## Calculated surface energy and band gap of films that contain calcium

We calculated the surface energy and band gap of 14 films that contain calcium with PBEsol in Quantum ESPRESSO 7.5 and list the results below.

```
crystal,crystal structure,film,surface energy (J/m²),band gap (eV)
CaLi2GeO4(100),I-42m,5.1 Å,0.97,3.5
CaSe(001),rock salt,5.9 Å,0.42,2.3
CaGeN2(110),I-42d,5.7 Å,1.42,1.8
CaLiP(10-10),P-62m,12.0 Å,1.08,1.0
CaCuP(11-20),P6_3/mmc,4.0 Å,1.21,0.9
CaCd2P2(11-20),P-3m1,8.5 Å,0.84,0.7
Ca3AsN(001),Pnma,6.7 Å,0.83,0.6
CaBe2Ge2(110),P4/nmm,6.0 Å,1.11,0.0
CaLi4N2(110),I4_1/amd,5.3 Å,1.38,0.0
CaGe2(11-20),R-3m,4.0 Å,0.80,0.0
CaSi2(10-11),R-3m,12.9 Å,1.03,0.0
CaMg2(10-10),P6_3/mmc,10.8 Å,0.71,0.0
CaGaN(100),P4/nmm,7.1 Å,1.20,0.0
CaCO(100),I4mm,5.4 Å,0.56,0.0
```

Ranked by band gap, the crystals show no orderly sequence in surface energy. CaGeN2(110) has the highest surface energy in the table, at 1.42 J/m², and CaSe(001) the lowest, at 0.42 J/m².